Overview of point defects in crystals that contain tungsten with calculated distance to the site's neighbours and change in volume per atom

The values in this table come from CHGNet 0.3.0 calculations in the chgnet package and cover the distance to the site's neighbours and change in volume per atom of 8 point defects in crystals that contain tungsten.

\begin{tabular}{lrrrr}
\hline
crystal & crystal structure & defect & mean distance to neighbours (Å) & change in volume (\%) \\
\hline
ZnWO4 & F-43m & 12.5\% V & 1.73 & -1.0 \\
WMoO6 & P4mm & Ta-doped, −1.5\% biaxial strain in the (001) plane, cell of 32 atoms & 1.92 & 1.4 \\
WB2 & P6\_3/mmc & Al-doped, cell of 48 atoms & 1.96 & 2.7 \\
MgWO4 & P2/c & 25\% Cu & 2.12 & -0.4 \\
WC & WC type & 5.56\% Mo & 2.23 & -0.2 \\
WN & WC type & 12.5\% Sb & 2.49 & 6.8 \\
W & bcc & 12.5\% Co & 2.73 & -2.9 \\
TaRuWMo & F-43m & Au-doped, cell of 32 atoms & 2.83 & 0.8 \\
\hline
\end{tabular}

Of all entries, WN with 12.5% Sb reaches the largest change in volume per atom (6.8 %), while W with 12.5% Co shows the smallest (-2.9 %). Sorting by change in volume per atom leaves the distance to the site's neighbours without a recognizable pattern.